## Calculated mean nearest-neighbour distance and birefringence for crystals of space group R3m that contain oxygen

The table lists mean nearest-neighbour distance and birefringence for 9 crystals of space group R3m that contain oxygen, calculated with PBEsol in VASP.

```json
[
  {"crystal": "LiCNO", "mean nearest-neighbour distance (Å)": 1.44, "birefringence, extraordinary less ordinary index": 0.332},
  {"crystal": "NaCNO", "mean nearest-neighbour distance (Å)": 1.51, "birefringence, extraordinary less ordinary index": 0.262},
  {"crystal": "KCNO", "mean nearest-neighbour distance (Å)": 1.60, "birefringence, extraordinary less ordinary index": 0.232},
  {"crystal": "Ca3AsPO8", "mean nearest-neighbour distance (Å)": 1.78, "birefringence, extraordinary less ordinary index": 0.019},
  {"crystal": "BaSrHf2O6", "mean nearest-neighbour distance (Å)": 2.23, "birefringence, extraordinary less ordinary index": 0.000},
  {"crystal": "SrZrO3", "mean nearest-neighbour distance (Å)": 2.16, "birefringence, extraordinary less ordinary index": -0.012},
  {"crystal": "SnPbO3", "mean nearest-neighbour distance (Å)": 2.11, "birefringence, extraordinary less ordinary index": -0.034},
  {"crystal": "NaNbO3", "mean nearest-neighbour distance (Å)": 2.02, "birefringence, extraordinary less ordinary index": -0.092},
  {"crystal": "KIO3", "mean nearest-neighbour distance (Å)": 2.05, "birefringence, extraordinary less ordinary index": -0.169}
]
```

- A higher birefringence is mostly accompanied by a smaller mean nearest-neighbour distance.
- Compare BaSrHf2O6 (birefringence 0.000, mean nearest-neighbour distance 2.23 Å) with NaNbO3 (birefringence -0.092, mean nearest-neighbour distance 2.02 Å). Here the crystal with the higher birefringence has the larger mean nearest-neighbour distance.
- SrZrO3 and KIO3 also run counter to the tendency. Of the two, SrZrO3 has the higher birefringence (-0.012 versus -0.169), while its mean nearest-neighbour distance is larger (2.16 Å versus 2.05 Å).